**Computed minimum optical phonon frequency, mean nearest-neighbour distance and maximum zone-centre phonon frequency without LO shift across crystals that contain tantalum**

I run PET-MAD-S 1.6 calculations in UPET 0.3.1 for 13 crystals that contain tantalum, and the table shows the resulting minimum optical phonon frequency, mean nearest-neighbour distance and maximum zone-centre phonon frequency without LO shift.

```
crystal	min. optical phonon at Γ (cm⁻¹)	mean nearest-neighbour distance (Å)	max. phonon at Γ, no LO shift (cm⁻¹)
TiTaAl6 (C2/m)	158.3	2.70	352
TaNbS8 (P422)	80.4	2.25	397
Hf2Ta3C5 (C2/m)	98.1	2.24	613
TaNbVN3 (P-6)	201.5	2.06	709
TaMo2N3 (P6_3/mmc)	72.0	2.19	528
TaVS5 (P-1)	70.3	2.26	462
Ta2AsP (P-6m2)	142.2	2.55	388
Hf2TaVSi4 (Pmmm)	-104.2	2.57	380
TaNbO4 (Pmn2_1)	81.2	1.97	658
TaMo3N4 (P2/m)	-211.5	2.19	543
Ta3V2C5 (Immm)	79.9	2.16	665
TaVSi (P3m1)	145.6	2.53	395
LiTaGaP3 (Ama2)	-207.3	2.44	480
```

The mean nearest-neighbour distance is largest for TiTaAl6, at 2.70 Å, and smallest for TaNbO4, at 1.97 Å. The maximum zone-centre phonon frequency without LO shift and the mean nearest-neighbour distance mostly run against each other. A higher maximum zone-centre phonon frequency without LO shift usually comes with a smaller mean nearest-neighbour distance. Compare LiTaGaP3 with TaNbS8. The maximum zone-centre phonon frequency without LO shift is 480 cm⁻¹ for LiTaGaP3 and 397 cm⁻¹ for TaNbS8. The mean nearest-neighbour distance is 2.44 Å and 2.25 Å. So LiTaGaP3 has the higher maximum zone-centre phonon frequency without LO shift and yet the larger mean nearest-neighbour distance.

I list imaginary phonon frequencies as negative numbers here. Any negative entry therefore means that the structure is not stable in this form.